Calculations with HSE06@PBE in GPAW 26.7.0 gave the band gaps shown below for 10 crystals that contain zinc. The geometries used here come from an earlier relaxation with PBEsol. The column for mean atomic mass follows directly from each formula and involves no calculation of the crystal.

| crystal | structure | mean atomic mass (u) | band gap (eV) |
|---|---|---|---|
| ZnGeO3 | R-3 | 37.20 | 4.3 |
| NaLaZn3CdP4 | Pm | 59.43 | 1.2 |
| Mg5ZnO6 | Cm | 23.57 | 4.5 |
| K4ZnP2 | R-3m | 40.53 | 1.7 |
| LaZnAgAs2 | P3m1 | 92.40 | 0.7 |
| ZnGa2S4 | I-42m | 47.58 | 3.1 |
| Zn3Te2Se | C222 | 88.39 | 2.0 |
| ZnCd5TeSe5 | Cm | 95.82 | 1.2 |
| CdZnS2 | P-6m2 | 60.48 | 1.6 |
| MgZn5O6 | C2 | 37.27 | 2.9 |

The extremes of band gap are 4.5 eV for Mg5ZnO6 and 0.7 eV for LaZnAgAs2. Crystals with a larger band gap mostly have a lower mean atomic mass.

One exception is Zn3Te2Se against NaLaZn3CdP4: Zn3Te2Se has the larger band gap (2.0 eV against 1.2 eV), yet its mean atomic mass is higher (88.39 u against 59.43 u). Averaged over the 3 crystals that contain oxygen, the band gap is 3.9 eV. Over the remaining crystals it is 1.6 eV.